## Data for crystals that contain iron: calculated elastic constant C11 and density

The following data cover 9 crystals that contain iron. For each, the table gives the elastic constant C11 and density, calculated with PBEsol in the unnamed code.

\begin{tabular}{lrr}
\hline
crystal & C11 (GPa) & density (g/cm³) \\
\hline
Fe2CoPt5 (I4/mmm) & 438.14 & 17.2 \\
VFeBi (half-Heusler) & 266.33 & 10.4 \\
Nb2Fe3Mo (R-3m) & 411.22 & 9.3 \\
Fe3Ag (Cu3Au type) & 214.18 & 9.1 \\
FeSb3 (Im-3) & 188.18 & 7.6 \\
La4FeRu3Si4 (I-42m) & 231.58 & 7.0 \\
Sc2Zn4FeGe2 (I4/mmm) & 153.92 & 6.2 \\
ThAl8Fe4 (I4/mmm) & 297.93 & 5.9 \\
Mn2FeC6N6 (P-31m) & 98.60 & 2.8 \\
\hline
\end{tabular}

Of the crystals listed, Fe2CoPt5 has the highest density, at 17.2 g/cm³, and Mn2FeC6N6 has the lowest density, at 2.8 g/cm³. Broadly, the density follows the elastic constant C11: a higher elastic constant C11 mostly goes with a higher density. Compare ThAl8Fe4 with Fe3Ag: the elastic constant C11 of ThAl8Fe4 is higher (297.93 GPa against 214.18 GPa), while its density is lower (5.9 g/cm³ against 9.1 g/cm³). This runs against the tendency.